# Crystals that contain tin and their calculated formation energy, volume per atom and density

Calculations with PBEsol in VASP 6.6.1 supply the formation energy, volume per atom and density of 12 crystals that contain tin, and these values make up the table below. The column of mean atomic masses is derived from the formulas and not from the calculations.

| crystal | structure | mean atomic mass (u) | formation energy (eV/atom) | volume per atom (Å³) | density (g/cm³) |
|---|---|---|---|---|---|
| NiCuPd2Sn2 | Immm | 95.42 | -0.295 | 16.0 | 9.9 |
| HfRuSn2O6 | I4/m | 61.30 | -1.782 | 12.6 | 8.1 |
| SnPb3Te4 | R3m | 156.34 | -0.350 | 32.9 | 7.9 |
| CdSn2Pb3Te3Se3 | Amm2 | 132.60 | -0.377 | 29.3 | 7.5 |
| ScAgSn | P-62m | 90.51 | -0.531 | 20.7 | 7.3 |
| CeSnO4 | C2/c | 53.80 | -2.572 | 12.9 | 7.0 |
| Sn2PbO4 | P4_2/mbc | 72.66 | -1.167 | 17.7 | 6.8 |
| Sn3TeSe2 | P2/m | 106.95 | -0.376 | 27.9 | 6.4 |
| MgGa2SnN4 | Pm | 42.31 | -0.488 | 12.6 | 5.6 |
| ScInSiSnO7 | P1 | 38.05 | -2.403 | 13.1 | 4.8 |
| AlSnS2F | P4/mmm | 45.76 | -1.365 | 16.7 | 4.5 |
| BaSn2S3 | Cmcm | 78.49 | -0.597 | 29.1 | 4.5 |

The crystals CdSn2Pb3Te3Se3 and BaSn2S3 have nearly the same volume per atom (29.3 Å³ and 29.1 Å³) but clearly different mean atomic masses (132.60 u and 78.49 u). A general tendency may be observed here: the larger the volume per atom, the higher, as a rule, the mean atomic mass. Consider, as a counterexample, ScInSiSnO7 and HfRuSn2O6. The volume per atom is 13.1 Å³ for ScInSiSnO7 and 12.6 Å³ for HfRuSn2O6, whereas the mean atomic mass is 38.05 u and 61.30 u, so the mean atomic mass of ScInSiSnO7 is lower despite its larger volume per atom.